Calculated distance to the site's neighbours and density of states near the Fermi level for point defects in crystals that contain silicon

Below are the distance to the site's neighbours and density of states near the Fermi level of 7 point defects in crystals that contain silicon. All values were calculated with PBE+D3(BJ) using CP2K.

| crystal | crystal structure | defect | mean distance to neighbours (Å) | DOS within 0.4 eV of the Fermi level (states/eV per atom) |
|---|---|---|---|---|
| SiSn9 | R3m | 11.1% Al | 2.66 | 0.3 |
| Si2GeC | Cm | 25% N | 2.11 | 0.2 |
| Si2Ge2C | R3m | 25% Ga | 2.00 | 0.2 |
| SiGeSn | P3m1 | In-doped, cell of 24 atoms | 2.71 | 0.1 |
| Si5Ge2C3 | I-4m2 | 16.7% N | 1.95 | 0.2 |
| Si2Ge2Sn | R3m | 25% Ga | 2.48 | 0.2 |
| SiSn2Pb | Pmm2 | 25% In | 2.73 | 0.2 |

SiSn2Pb with 25% In comes out on top for distance to the site's neighbours with 2.73 Å, while Si5Ge2C3 with 16.7% N sits at the bottom with 1.95 Å. As far as this table goes, the distance to the site's neighbours and the density of states near the Fermi level look unrelated. In-doped SiGeSn and SiSn2Pb with 25% In have almost the same distance to the site's neighbours (2.71 Å and 2.73 Å), but their density of states near the Fermi level differs clearly, 0.1 states/eV per atom against 0.2 states/eV per atom.